# Density and volume per atom for a set of crystals that contain molybdenum: calculated values

For 16 crystals that contain molybdenum, the density and volume per atom were calculated with LDA using SIESTA 5.4.2. The results are collected in the following table. The mean atomic mass listed in the table is not a result of the calculations but follows directly from the chemical formula.

```
crystal,structure,mean atomic mass (u),density (g/cm³),volume per atom (Å³)
HfW3Mo2N6,C2/m,84,13.9,9.98
AlPtMo6,Pm-3,100,11.1,14.92
GaMo3,Pm-3n,89,10.1,14.66
WMoTe2Se2,P3m1,115,8.8,21.71
TaNbMo2As8,P1,89,8.6,17.06
ReWMo2Se8,Pmm2,99,8.5,19.39
NbW2MoSe8,Imm2,99,8.3,19.76
WMo3Se8,Pmm2,92,7.8,19.53
Ti2Mo2Te7Se,P3m1,105,7.2,24.32
Al5CuWMo,P4/mmm,60,7.0,14.09
Ti3V2MoN6,Pmm2,35,6.5,8.99
WMoO6,P4/mmm,47,5.8,13.51
WMoO6,Imma,47,5.8,13.54
Nb2WMoS8,Cm,60,5.7,17.57
NbMoS4,C2/m,53,5.0,17.54
Nb3MoS8,R3m,53,4.9,17.69
```

Of the crystals in the table, Ti2Mo2Te7Se has the largest volume per atom at 24.32 Å³, and Ti3V2MoN6 the smallest at 8.99 Å³. There is a general tendency for the volume per atom to be larger in crystals with a higher mean atomic mass. Not every pair follows the trend, however. GaMo3 has a higher mean atomic mass than Nb3MoS8, with 89 u compared with 53 u, but its volume per atom of 14.66 Å³ is smaller than the 17.69 Å³ of Nb3MoS8.